The 7 crystals of space group Pm-3m in the table below were calculated with PET-OMAD-S in UPET, and for each we give the Young's modulus and bulk modulus.

| crystal | Young's modulus (GPa) | bulk modulus (GPa) |
|---|---|---|
| GaAl3As4 | 77 | 83 |
| Sc3GaSi | 97 | 60 |
| Sc3GaGe | 99 | 64 |
| Sc3GaC | 189 | 97 |
| Te | 18 | 50 |
| TeSe7 | 44 | 72 |
| Al4PN3 | 331 | 186 |

Of all the entries, Al4PN3 reaches the highest bulk modulus (186 GPa), while Te has the lowest bulk modulus (50 GPa). The Young's modulus and the bulk modulus largely go together in this set: a higher Young's modulus usually comes with a higher bulk modulus. The trend does not hold for Sc3GaSi and TeSe7. Although the Young's modulus of Sc3GaSi is higher (97 GPa versus 44 GPa), its bulk modulus (60 GPa) is lower than that of TeSe7 (72 GPa). A second exception is Sc3GaGe, which has a higher Young's modulus than GaAl3As4 (99 GPa against 77 GPa), yet its bulk modulus is lower than that of GaAl3As4 (64 GPa against 83 GPa).